Listed below are 6 crystals of space group Pmn2_1 that contain carbon together with their lattice parameter a and density, as obtained from calculations with MACE-MPA-0 in MACE. Mean atomic masses are also listed. They follow from the formula of each crystal rather than from the calculations.

```
crystal  a (Å)  mean atomic mass (u)  density (g/cm³)
VWC      2.948                    82           11.611
ZrHfCN   3.220                    74            9.951
Os2B3C   2.870                    71           13.178
MnCoTeC  2.969                    63            7.591
ZrSiSnC  3.227                    63            6.179
SiCN2    2.612                    17            2.978
```

Comparing the columns for mean atomic mass and lattice parameter a reveals no consistent trend. Among the entries, ZrSiSnC has the largest lattice parameter a, at 3.227 Å, and SiCN2 has the smallest lattice parameter a, at 2.612 Å.